# Calculated densities of states near the Fermi level of crystals of three elements

For 20 crystals of three elements I ran PBE calculations in CP2K. The table shows the resulting densities of states near the Fermi level. Before these calculations, the geometries had already been relaxed with r2SCAN. The mean atomic mass in the table is taken from the formula and is not a calculation result.

```
crystal            mean atomic mass (u)  DOS within 0.2 eV of the Fermi level (states/eV per atom)
TiNbAl4 (Amm2)                    41.45                                                      0.415
TiNbSi4 (Amm2)                    42.19                                                      0.422
Mo2P3F3 (Cmmm)                    42.73                                                      0.386
TiWO4 (Cmmm)                      49.28                                                      0.605
IrWO5 (Amm2)                      65.15                                                      0.237
Cu4SnAs4 (P-43m)                  74.73                                                      0.489
HfRuN2 (P-3m1)                    76.89                                                      0.440
BaCu2As2 (I4/mmm)                 82.85                                                      0.463
CaZn2Sb2 (P-3m1)                  82.87                                                      0.037
Pd6Si2Ge (P-62m)                  85.26                                                      0.214
PdPtSi2 (Pmn2_1)                  89.42                                                      0.238
Zn3Ag3Sn2 (Pmm2)                  94.65                                                      0.288
Hf2SiC (Pmmn)                     99.27                                                      0.243
RuWN (P4/nmm)                     99.64                                                      0.707
Rh3Pb2S2 (R-3m)                  112.46                                                      0.540
TiPt2Mo5 (P-4m2)                 114.72                                                      1.079
In2Ag2Au (Aea2)                  128.47                                                      0.375
ZrNbRe2 (C2/m)                   139.14                                                      0.561
Ag2Au3Sn (C2/m)                  154.23                                                      0.236
Ag2AuBi2 (Cmce)                  166.13                                                      0.432
```

The mean atomic mass tells you little about the density of states near the Fermi level in this table. I don't see a consistent pattern. Hf2SiC and RuWN are a good example that a similar mean atomic mass doesn't mean a similar density of states near the Fermi level. The mean atomic mass values are 99.27 u and 99.64 u, the density of states near the Fermi level values 0.243 states/eV per atom and 0.707 states/eV per atom. I get a mean density of states near the Fermi level of 0.630 states/eV per atom for the 4 crystals that contain titanium and 0.368 states/eV per atom for all others. Of all the entries, TiPt2Mo5 comes out with the highest density of states near the Fermi level (1.079 states/eV per atom), while the lowest density of states near the Fermi level belongs to CaZn2Sb2 (0.037 states/eV per atom).